Table of maximum atomic spin moment and band gap on the k-point mesh for crystals of space group P2_1

For 6 crystals of space group P2_1, the maximum atomic spin moment and band gap on the k-point mesh were calculated with r2SCAN using VASP 6.6.1, and the results are given in the following table. The structures used here had previously been relaxed with PBE+U. Zero stands for any gap under 0.1 eV. The mean atomic mass did not come from the calculations. It was obtained directly from the formula of each crystal.

```
crystal	max. spin moment of an atom (μB)	mean atomic mass (u)	gap on the k-point mesh (eV)
Ba2NiPdF9	1.74	46.98	0.0
Ba2GaCoF9	2.75	44.18	1.9
NiCuAs2O7	1.70	34.92	0.8
Sr2Al3NiO8	1.96	31.63	1.7
Cr2CoO5	2.85	30.37	0.5
K2MnCr2O7	4.37	29.09	0.4
```

Within this table, the band gap on the k-point mesh showed no consistent dependence on the maximum atomic spin moment. Of the crystals in the table, Ba2GaCoF9 had the largest band gap on the k-point mesh, at 1.9 eV, and Ba2NiPdF9 the smallest, at 0.0 eV.